Table of mean nearest-neighbour distance and density of states near the Fermi level for films that contain niobium

The table below lists the mean nearest-neighbour distance and density of states near the Fermi level of 10 films that contain niobium, all calculated with PBEsol in the unnamed code.

\begin{tabular}{lrrrr}
\hline
crystal & crystal structure & film & mean nearest-neighbour distance (Å) & DOS within 0.2 eV of the Fermi level (states/eV per atom) \\
\hline
NbAl3(100) & I4/mmm & 7.7 Å & 2.68 & 0.585 \\
Nb2Te3(100) & C2/m & 12.4 Å & 2.76 & 0.498 \\
TaNbC2(010) & R-3m & 6.3 Å & 2.12 & 0.415 \\
Ta2NbC3(001) & Immm & 4.7 Å & 2.17 & 0.664 \\
NbW8(100) & I4/mmm & 14.3 Å & 2.68 & 0.750 \\
Zr3NbC2N2(11-20) & R-3m & 4.8 Å & 2.19 & 0.514 \\
TiNbCN(11-20) & R3m & 7.7 Å & 2.06 & 0.438 \\
Nb2W(001) & – & 10 Å, Nb at the surface & 2.73 & 1.321 \\
HfTiNbN3(010) & Imm2 & 8.7 Å & 2.12 & 0.437 \\
Nb8Au(110) & I4/mmm & 13.7 Å & 2.78 & 1.139 \\
\hline
\end{tabular}

In most cases, a larger mean nearest-neighbour distance goes together with a higher density of states near the Fermi level. One deviation concerns Nb2Te3(100) and Ta2NbC3(001), where the mean nearest-neighbour distance is larger for Nb2Te3(100) (2.76 Å, compared with 2.17 Å for Ta2NbC3(001)) but the density of states near the Fermi level of Nb2Te3(100) (0.498 states/eV per atom) is lower than that of Ta2NbC3(001) (0.664 states/eV per atom). Despite nearly equal mean nearest-neighbour distance (2.76 Å for Nb2Te3(100), 2.78 Å for Nb8Au(110)), these two crystals differ clearly in density of states near the Fermi level (0.498 states/eV per atom and 1.139 states/eV per atom).